## Table of minimum direct gap and mean nearest-neighbour distance for crystals that contain tin

For 10 crystals that contain tin, minimum direct gap and mean nearest-neighbour distance were computed with r2SCAN, using VASP 6.6.1, and are collected below. The mean atomic mass is not a calculated result but follows directly from the formula. Whether every crystal listed here can actually be made is not settled by calculations like these, and some are known only on paper.

| crystal | structure | minimum direct gap (eV) | mean atomic mass (u) | mean nearest-neighbour distance (Å) |
|---|---|---|---|---|
| MgGe2SnO7 | C2 | 3.439 | 36.39 | 1.8025 |
| SrSn2PbO6 | P-6m2 | 3.124 | 62.82 | 2.2328 |
| LiSnN | P6_3mc | 2.076 | 46.55 | 2.1993 |
| MgSnO3 | P4mm | 2.004 | 38.20 | 2.0021 |
| ZnSnO2 | Pmmn | 1.599 | 54.02 | 2.1358 |
| SnO2 | Pccn | 1.201 | 50.24 | 1.9485 |
| Si2Ge3Sn | Imm2 | 0.812 | 65.46 | 2.4319 |
| In2Cd3SnO8 | Cm | 0.781 | 58.11 | 2.1105 |
| ZrHfSn2S8 | C2/m | 0.748 | 63.63 | 2.5518 |
| Sn2Pb3Se4S | R3m | 0.221 | 120.70 | 3.0099 |

Sn2Pb3Se4S has the largest mean nearest-neighbour distance of the set, 3.0099 Å, while the smallest mean nearest-neighbour distance is that of MgGe2SnO7, 1.8025 Å. On the whole, mean nearest-neighbour distance and mean atomic mass rise together. Where the mean nearest-neighbour distance is larger, the mean atomic mass is mostly higher too. Compared with In2Cd3SnO8, LiSnN has a larger mean nearest-neighbour distance, 2.1993 Å against 2.1105 Å, and nevertheless a lower mean atomic mass, 46.55 u against 58.11 u.